Lattice parameter c and Debye temperature of selected crystals of space group P31m that contain nitrogen

For 10 crystals of space group P31m that contain nitrogen I calculated lattice parameter c and Debye temperature with GFN1-xTB. The runs were done in tblite 0.8.0, and the results are in the table.

```
crystal    c (Å)  elastic Debye temperature (K)
In6As3P2N   6.84                          207.8
In6P5N      6.81                          261.5
Al6As3P2N   6.22                          382.9
ScIn5N6     5.63                          276.7
B6As5N      5.29                          765.7
B6P5N       5.15                         1069.5
B6As2PN3    4.92                          900.0
B6AsP2N3    4.89                         1028.1
B6AsN5      4.45                         1360.5
B6PN5       4.41                         1575.5
```

The largest lattice parameter c in the table belongs to In6As3P2N (6.84 Å), the smallest to B6PN5 (4.41 Å). There is an inverse tendency between Debye temperature and lattice parameter c. Where the Debye temperature is higher, the lattice parameter c is mostly smaller. Al6As3P2N goes against this: its Debye temperature is higher than that of ScIn5N6 (382.9 K against 276.7 K), yet its lattice parameter c is larger (6.22 Å against 5.63 Å). 6 of the crystals contain boron. Their mean lattice parameter c is 4.85 Å, compared with 6.38 Å for the rest.

Calculations of this kind don't show whether all of these crystals can be made. Some of them exist only on paper.